### Calculated density of states near the Fermi level and distance to the site's neighbours of point defects in crystals that contain nickel

The table lists the density of states near the Fermi level and distance to the site's neighbours of 15 point defects in crystals that contain nickel, calculated with PBEsol in the unnamed plane-wave code.

| crystal | crystal structure | defect | DOS within 0.4 eV of the Fermi level (states/eV per atom) | mean distance to neighbours (Å) |
|---|---|---|---|---|
| NiPt3 | Cu3Au type | 16.7% Zn | 1.1 | 2.687 |
| InNi | CsCl type | Sn-doped, cell of 32 atoms | 0.5 | 2.643 |
| NiPt5SiGe3 | Amm2 | Sb-doped, cell of 30 atoms | 0.4 | 2.642 |
| Fe4CoNiPt2 | Cm | 25% Ag | 0.9 | 2.640 |
| Ni4W | I4/m | Pt-doped, cell of 30 atoms | 1.0 | 2.578 |
| Ta2Ni | I4/mcm | 6.25% Co | 0.9 | 2.561 |
| NiGe | Pnma | 25% Fe | 0.4 | 2.543 |
| InNi3 | Cu3Au type | Al-doped, cell of 32 atoms | 1.1 | 2.524 |
| ZrNi4As2 | P4_2/mnm | 12.5% Al | 0.6 | 2.498 |
| AlNi7 | Fm-3m | Zn-doped, cell of 32 atoms | 1.3 | 2.471 |
| Ni | hcp | 4.17% Cu | 1.6 | 2.464 |
| CoNiB | Ima2 | 25% Mn | 0.9 | 2.461 |
| Co3Ni4Cu3 | P3m1 | 11.1% Fe | 0.9 | 2.454 |
| AlGa8Ni6 | R-3 | Ge-doped, cell of 30 atoms | 0.3 | 2.387 |
| SrNi4O8 | R-3m | Pd-doped, cell of 26 atoms | 0.5 | 1.973 |

The distance to the site's neighbours does not follow the density of states near the Fermi level in any clear way here.